### Calculated mean nearest-neighbour distance and lattice parameter b of crystals of space group P2/m that contain sulfur

For 14 crystals of space group P2/m that contain sulfur, mean nearest-neighbour distance and lattice parameter b were computed. The method was PET-MAD-S 1.6, and the program was UPET. The table shows the results.

\begin{tabular}{lrr}
\hline
crystal & mean nearest-neighbour distance (Å) & b (Å) \\
\hline
Pb4Te2SeS & 3.107 & 4.4741 \\
Pb4TeSeS2 & 3.039 & 4.3711 \\
Sn4Te2SeS & 3.027 & 4.3609 \\
Pb2SeS & 3.021 & 4.2995 \\
MgSnPb4S6 & 2.838 & 4.1049 \\
Na2LiSb3S6 & 2.652 & 3.9510 \\
Cd3SeS2 & 2.737 & 3.9073 \\
La4S3O3 & 2.566 & 3.8665 \\
MgInS2I & 2.587 & 3.7994 \\
Na2LiSc3S6 & 2.552 & 3.7865 \\
KSc2AgS4 & 2.670 & 3.7505 \\
InCdS2Cl & 2.571 & 3.7043 \\
Li2ScTaS4 & 2.535 & 3.5065 \\
AlCdS2Cl & 2.445 & 3.4581 \\
\hline
\end{tabular}

Pb4Te2SeS has the largest lattice parameter b in the table, 4.4741 Å. The smallest lattice parameter b belongs to AlCdS2Cl, with 3.4581 Å. Sorted by mean nearest-neighbour distance, the crystals show a mostly rising lattice parameter b. A crystal with a larger mean nearest-neighbour distance usually has a larger lattice parameter b. Compare KSc2AgS4 and La4S3O3. For KSc2AgS4, the mean nearest-neighbour distance is 2.670 Å, for La4S3O3 it is 2.566 Å. So the mean nearest-neighbour distance of KSc2AgS4 is larger. But the lattice parameter b of KSc2AgS4, 3.7505 Å, is smaller than that of La4S3O3, 3.8665 Å. For the 3 crystals that contain tellurium, the lattice parameter b averages 4.4020 Å. For the remaining crystals it averages 3.8304 Å.